For 8 crystals of space group P-6m2, the density and volume per atom were calculated with PBE, using VASP 6.6.1. The results are given in the table below. No calculation was needed for the mean atomic mass, since it follows from the formula.

| crystal | density (g/cm³) | volume per atom (Å³) | mean atomic mass (u) |
|---|---|---|---|
| Sc2SiF2 | 3.4 | 15.30 | 31.2 |
| B2SbI3 | 4.9 | 29.34 | 87.3 |
| PdB4 | 5.4 | 9.17 | 29.9 |
| Sc3W | 6.3 | 21.14 | 79.7 |
| Cd2TeO3 | 6.7 | 16.45 | 66.7 |
| PbTe | 7.8 | 35.72 | 167.4 |
| HfN | 9.8 | 16.35 | 96.2 |
| Ta4O | 10.6 | 23.10 | 148.0 |

The mean atomic mass and the volume per atom mostly move in the same direction. A crystal with a higher mean atomic mass usually also has a larger volume per atom. One exception: HfN has a higher mean atomic mass than Sc3W (96.2 u against 79.7 u), while the volume per atom of HfN is smaller (16.35 Å³ against 21.14 Å³).